The table lists the volume per atom, formation energy and density of states at the Fermi level of 6 crystals of space group Cmme, calculated with LDA in VASP 6.6.1.

| crystal | volume per atom (Å³) | formation energy (eV/atom) | DOS at the Fermi level (states/eV per atom) |
|---|---|---|---|
| InCuO | 16.219 | -0.600 | 0.105 |
| InCuS | 24.947 | -0.026 | 0.219 |
| InCuSe | 28.291 | 0.138 | 0.246 |
| AgW | 15.807 | 0.304 | 0.454 |
| CuW | 13.498 | 0.234 | 0.528 |
| AlW | 15.326 | 0.081 | 0.590 |

- Of all entries, AlW reaches the highest density of states at the Fermi level (0.590 states/eV per atom), while InCuO stays at the lowest (0.105 states/eV per atom).
- The table shows a tendency for the density of states at the Fermi level to decrease as the volume per atom increases.
- InCuSe and InCuO go against this tendency: InCuSe has the larger volume per atom (28.291 Å³ against 16.219 Å³), yet its density of states at the Fermi level is higher (0.246 states/eV per atom against 0.105 states/eV per atom).
- Averaged over the 3 crystals that contain indium, the density of states at the Fermi level is 0.190 states/eV per atom. The remaining crystals average 0.524 states/eV per atom.